### Computed effective electron mass, shear modulus and bulk modulus for crystals of three elements

Below are 7 crystals of three elements with their effective electron mass, shear modulus and bulk modulus. The values come from calculations with HSE06, run in the unnamed code.

| crystal | electron mass (mₑ) | shear modulus (GPa) | bulk modulus (GPa) |
|---|---|---|---|
| SrTiO3 (R3m) | 0.689 | 67.5 | 147 |
| KTaO3 (cubic perovskite) | 0.406 | 136.9 | 212 |
| Si3Sn3N8 (Imm2) | 0.287 | 130.7 | 245 |
| Sc2AlN3 (I4/mmm) | 0.275 | 174.1 | 223 |
| BaSiO3 (cubic perovskite) | 0.266 | 141.0 | 210 |
| BaSnO3 (cubic perovskite) | 0.205 | 102.2 | 160 |
| Ge3Sn3N8 (Imm2) | 0.170 | 130.0 | 218 |

The effective electron mass is largest for SrTiO3 (0.689 mₑ) and smallest for Ge3Sn3N8 (0.170 mₑ). Knowing the effective electron mass of a crystal here says little about its bulk modulus. Of these crystals, 3 contain tin. Their mean effective electron mass is 0.221 mₑ, against 0.409 mₑ for the others.